## The density of states near the Fermi level and net spin moment per atom of films that contain manganese

With r2SCAN in the unnamed plane-wave code, the density of states near the Fermi level and net spin moment per atom were calculated for 7 films that contain manganese. The results are listed in the table. The crystal structures were relaxed beforehand with PBEsol. This is a different method.

```
crystal,crystal structure,film,DOS within 0.2 eV of the Fermi level (states/eV per atom),net moment per atom (μB)
ScMnNi2P2(010),Pmc2_1,20.6 Å,0.4,0.65
MnSe2(001),–,"9 Å, Se at the surface",0.5,0.91
BaMn2P2(101),–,"11 Å, P at the surface",0.5,0.93
Mn3Ni3Sn2(0001),–,"8 Å, Ni at the surface",0.5,1.41
MnSi(001),P2_13,6.7 Å,0.5,1.07
MnFeCo4(001),–,"8 Å, Mn at the surface",0.8,2.24
Mn3Sn(0001),–,"8 Å, Mn at the surface",0.9,2.39
```

The net spin moment per atom and the density of states near the Fermi level tend to rise together. A larger net spin moment per atom is mostly found with a higher density of states near the Fermi level. The net spin moment per atom ranges from 0.65 μB for ScMnNi2P2(010) to 2.39 μB for Mn3Sn(0001).